Minimum direct gap and mean nearest-neighbour distance of crystals that contain tantalum

Here are 19 crystals that contain tantalum, and for each one we've got the minimum direct gap and mean nearest-neighbour distance, computed with AM05 using SIESTA.

| crystal | structure | minimum direct gap (eV) | mean nearest-neighbour distance (Å) |
|---|---|---|---|
| TaPb2SbO6 | Amm2 | 0.9 | 2.0657 |
| TaSbO5 | P2/m | 0.9 | 1.9470 |
| Ba2TaAlO6 | P4/mmm | 1.3 | 2.1285 |
| TaAg2SbO6 | R-3 | 1.4 | 2.0647 |
| Mg2TaAlO6 | Fm-3m | 1.7 | 2.0267 |
| TaBiO4 | Cmmm | 1.9 | 2.0415 |
| TaNbO5 | Immm | 1.9 | 1.9308 |
| TaNO | P2_1/c | 2.1 | 2.0176 |
| KCaZrTaO6 | F-43m | 2.6 | 2.1615 |
| TaAlPb2O6 | Fm-3m | 2.7 | 2.1097 |
| Cs2TaAgS4 | Fddd | 2.7 | 2.6389 |
| Ta2O5 | Cmmm | 2.7 | 1.9331 |
| YTaO4 | P-4m2 | 2.7 | 2.0963 |
| ScTaO4 | P-4m2 | 2.8 | 2.0123 |
| ScTaO4 | I-4m2 | 2.9 | 1.9880 |
| Li2TaNbO6 | Amm2 | 3.4 | 1.9012 |
| Ba2LaTaO6 | Fm-3m | 3.4 | 2.2435 |
| Li2TaNbO6 | R3 | 3.4 | 1.9368 |
| ScTaO4 | C2/m | 4.1 | 1.9339 |

Ta2O5 and ScTaO4 (C2/m) show that matching mean nearest-neighbour distance doesn't mean matching minimum direct gap: 1.9331 Å and 1.9339 Å for mean nearest-neighbour distance, but 2.7 eV and 4.1 eV for minimum direct gap. If you try to line up mean nearest-neighbour distance against minimum direct gap here, no pattern really shows up. If you split off the 3 crystals that contain antimony, their average minimum direct gap is 1.1 eV, compared with 2.6 eV for the others.